Calculated values of density, lattice parameter a and effective electron mass are given for 14 crystals of space group F-43m that contain oxygen. The calculations used PBEsol in GPAW.

| crystal | density (g/cm³) | a (Å) | electron mass (mₑ) |
|---|---|---|---|
| BaSrZnTeO6 | 6.602 | 8.0262 | 0.22 |
| KNaNbBiO6 | 5.766 | 8.0921 | 0.27 |
| BaSrHfSnO6 | 7.370 | 8.2282 | 0.34 |
| BaMgZrTiO6 | 5.104 | 8.0222 | 0.35 |
| BaSrZrPbO6 | 6.968 | 8.3890 | 0.38 |
| BaSeO4 | 4.291 | 7.5706 | 0.43 |
| SiSn6O8 | 5.302 | 10.2844 | 0.45 |
| BaNaHfNbO6 | 6.533 | 8.1256 | 0.48 |
| BaCaZrTiO6 | 5.249 | 8.0516 | 0.57 |
| BaSrZrTiO6 | 5.774 | 8.0884 | 0.58 |
| HfSiO4 | 3.205 | 8.2463 | 0.65 |
| ZrSiO4 | 2.170 | 8.2483 | 0.67 |
| HfGeO4 | 3.392 | 8.5135 | 0.76 |
| LaTiAlSnO6 | 6.284 | 7.6793 | 1.36 |

Sorting by effective electron mass does not bring the lattice parameter a into any clear order. The 3 crystals that contain silicon have a mean lattice parameter a of 8.9263 Å, against 8.0715 Å for the others.

Whether each of these crystals can actually be made is not settled by such calculations. Some are known only on paper.